Calculated with r2SCAN in the unnamed code: formation energy, volume per atom and band gap of 15 crystals that contain oxygen.

\begin{tabular}{lrrrr}
\hline
crystal & structure & formation energy (eV/atom) & volume per atom (Å³) & band gap (eV) \\
\hline
ZrHf2NbO8 & R3m & -3.40 & 10.7 & 0.0 \\
YbZrWO6 & P4mm & -3.04 & 13.7 & 0.0 \\
Sr4MnPdO6 & C2/m & -2.49 & 14.9 & 0.0 \\
K2OsMoO6 & P4/mmm & -1.85 & 11.9 & 0.0 \\
InAg3O2 & Cmme & -0.24 & 18.5 & 0.0 \\
RbScSeO & Pmm2 & -2.13 & 26.8 & 1.0 \\
ZnSn3O4 & P-1 & -1.32 & 17.7 & 1.3 \\
GeSn3O8 & Immm & -1.82 & 11.4 & 1.8 \\
Ce3HfO8 & C2/m & -3.68 & 12.7 & 2.2 \\
KLaSn2O6 & Fm-3m & -2.28 & 13.3 & 2.3 \\
TaVAl2O8 & I-4 & -2.85 & 9.6 & 2.4 \\
ZnAlNO & Pca2\_1 & -1.69 & 11.0 & 2.7 \\
ZrSiN2O & Cc & -1.99 & 15.4 & 3.8 \\
GdLu4Y3O12 & Pm & -3.79 & 13.5 & 4.3 \\
NaYO2 & R-3m & -3.05 & 13.8 & 5.2 \\
\hline
\end{tabular}

Here the band gap varies without a clear connection to the formation energy. Compare YbZrWO6 (formation energy -3.04 eV/atom, band gap 0.0 eV) with NaYO2 (formation energy -3.05 eV/atom, band gap 5.2 eV). Close in the first, clearly apart in the second.